Calculated maximum atomic spin moment, mean nearest-neighbour distance and density of states near the Fermi level of crystals that contain cobalt

Here you find 10 crystals that contain cobalt with their maximum atomic spin moment, mean nearest-neighbour distance and density of states near the Fermi level, each calculated with r2SCAN in VASP 6.6.1.

| crystal | max. spin moment of an atom (μB) | mean nearest-neighbour distance (Å) | DOS within 0.2 eV of the Fermi level (states/eV per atom) |
|---|---|---|---|
| Fe3Co2Ni (P4/mmm) | 3.1 | 2.4503 | 0.83 |
| CoSi (Pmmn) | 0.7 | 2.3316 | 0.34 |
| ZrCo2Sn (Heusler) | 1.2 | 2.7117 | 0.20 |
| CoPt2RuSi4 (Pm) | 0.3 | 2.3480 | 0.18 |
| CoPd (NiAs type) | 2.1 | 2.6281 | 0.99 |
| Co3Ni4Cu3 (P3m1) | 2.0 | 2.4576 | 0.76 |
| Al4CoPtRh2 (P4/mmm) | 0.9 | 2.5439 | 0.34 |
| CoNi3 (R-3m) | 1.9 | 2.4557 | 1.07 |
| Co2NiCu (Pmm2) | 1.9 | 2.4592 | 0.84 |
| FeCo3Ni (R3m) | 2.8 | 2.4800 | 0.80 |

The density of states near the Fermi level is highest for CoNi3, at 1.07 states/eV per atom, and lowest for CoPt2RuSi4, at 0.18 states/eV per atom. Sort the table by maximum atomic spin moment, and the density of states near the Fermi level mostly increases along with it. FeCo3Ni does not fit this tendency: its maximum atomic spin moment is larger than that of CoNi3 (2.8 μB against 1.9 μB), yet its density of states near the Fermi level is lower, 0.80 states/eV per atom against 1.07 states/eV per atom.